# Calculated distance to the site's neighbours and change in volume per atom of point defects in crystals that contain zinc

For 8 point defects in crystals that contain zinc we computed the distance to the site's neighbours and change in volume per atom at the PET-OMat-S+D3(BJ) level in UPET 0.3.1. The results are given in the following table.

<table>
<tr><th>crystal</th><th>crystal structure</th><th>defect</th><th>mean distance to neighbours (Å)</th><th>change in volume (%)</th></tr>
<tr><td>MgZn5O6</td><td>P3m1</td><td>20% Ga</td><td>1.99</td><td>2.1</td></tr>
<tr><td>Zn5CdS6</td><td>P3m1</td><td>In-doped, cell of 36 atoms</td><td>2.50</td><td>1.8</td></tr>
<tr><td>ZnO</td><td>zinc blende</td><td>Au-doped, cell of 32 atoms</td><td>2.29</td><td>1.8</td></tr>
<tr><td>Zn3CdHgS5</td><td>R3m</td><td>11.1% Ga</td><td>2.35</td><td>1.1</td></tr>
<tr><td>MgZnO2</td><td>P3m1</td><td>12.5% Ga</td><td>1.91</td><td>0.7</td></tr>
<tr><td>ZnS</td><td>zinc blende</td><td>Mn-doped, cell of 32 atoms</td><td>2.37</td><td>0.4</td></tr>
<tr><td>Zn3HgTe4</td><td>Amm2</td><td>6.25% Sb</td><td>2.63</td><td>0.0</td></tr>
<tr><td>Zn2SiSnN4</td><td>Pc</td><td>12.5% Al</td><td>1.91</td><td>-0.8</td></tr>
</table>

The change in volume per atom and the distance to the site's neighbours appear unrelated in this table, at least in any clear way. Of all the crystals listed, MgZn5O6 with 20% Ga has the largest change in volume per atom at 2.1 %, while Zn2SiSnN4 with 12.5% Al has the smallest at -0.8 %. If we take only the 3 crystals that contain oxygen, the mean change in volume per atom is 1.5 %. For the rest it is 0.5 %.